### Lattice parameter b and lattice parameter c of crystals of space group Ama2 that contain tellurium: calculated values

In the table, calculated values of the lattice parameter b and lattice parameter c are given for 8 crystals of space group Ama2 that contain tellurium. The calculations were performed with GPAW at the r2SCAN level. Unlike the other quantities, the mean atomic mass follows from the composition alone and was not obtained from the calculations.

\begin{tabular}{lrrr}
\hline
crystal & b (Å) & mean atomic mass (u) & c (Å) \\
\hline
CdCu2SnTeSe3 & 8.429 & 90.34 & 11.72 \\
ZnCu2GeTe4 & 8.513 & 96.94 & 11.96 \\
CdCu2SiTe4 & 8.619 & 97.25 & 12.14 \\
CdCu2GeTe4 & 8.678 & 102.82 & 12.25 \\
Al2CuAgTe4 & 8.708 & 91.97 & 12.32 \\
CdCu2SnTe4 & 8.814 & 108.58 & 12.46 \\
Cu2HgSnTe4 & 8.826 & 119.60 & 12.50 \\
In2CdTe4 & 8.968 & 121.78 & 12.58 \\
\hline
\end{tabular}

The largest lattice parameter c in the table is found for In2CdTe4 (12.58 Å), and the smallest for CdCu2SnTeSe3 (11.72 Å). In this table, the order by the lattice parameter c and the order by the lattice parameter b are identical. A continuous increase of the lattice parameter c is found in the series CdCu2SiTe4 12.14 Å, CdCu2GeTe4 12.25 Å, CdCu2SnTe4 12.46 Å, where one element is successively replaced by the one below it in the same group.